**Lattice parameter c and volume per atom of crystals of space group R32 that contain gold**

Using the unnamed code with r2SCAN, lattice parameter c and volume per atom were calculated for 6 crystals of space group R32 that contain gold. The table gives the results.

```json
[
  {"crystal": "InAu6Bi5", "c (Å)": 16.75, "volume per atom (Å³)": 25.2},
  {"crystal": "In5Au6Bi", "c (Å)": 16.73, "volume per atom (Å³)": 22.9},
  {"crystal": "InAu5", "c (Å)": 14.71, "volume per atom (Å³)": 18.1},
  {"crystal": "AgAu5", "c (Å)": 14.54, "volume per atom (Å³)": 17.5},
  {"crystal": "Au5Sn", "c (Å)": 14.52, "volume per atom (Å³)": 18.4},
  {"crystal": "Au5Pd", "c (Å)": 14.49, "volume per atom (Å³)": 17.1}
]
```

The lattice parameter c ranges from 14.49 Å for Au5Pd to 16.75 Å for InAu6Bi5. A larger volume per atom tends to come with a larger lattice parameter c in this set. Au5Sn and InAu5 go against this: Au5Sn has the larger volume per atom (18.4 Å³ against 18.1 Å³), yet its lattice parameter c is smaller, 14.52 Å against 14.71 Å.